# Band gaps of crystals that contain silicon

For 10 crystals that contain silicon, the band gaps were calculated with WC using PySCF, and the results are collected below. All calculations start from structures that had already been relaxed with r2SCAN. The column for the mean atomic mass is taken from the formula rather than from the calculations.

```
crystal                band gap (eV)  mean atomic mass (u)
ScAuSi (half-Heusler)           0.37                    90
WSi2 (P6_222)                   0.00                    80
TiWSi2 (Pmm2)                   0.00                    72
BaSi2 (CdI2 type)               0.00                    64
Hf2SiN4 (P-3m1)                 0.00                    63
SiGe (I2_12_12_1)               0.31                    50
HfSiO4 (Cmmm)                   1.74                    45
Sr2SiGeO6 (P4/mmm)              1.03                    37
HfSi5N8 (Pm)                    2.85                    31
TiSi3O8 (Cmmm)                  1.67                    22
```

A higher mean atomic mass tends to come with a smaller band gap in this table. ScAuSi does not fit this tendency. Its mean atomic mass is higher than that of Hf2SiN4 (90 u against 63 u), yet its band gap is larger (0.37 eV against 0.00 eV).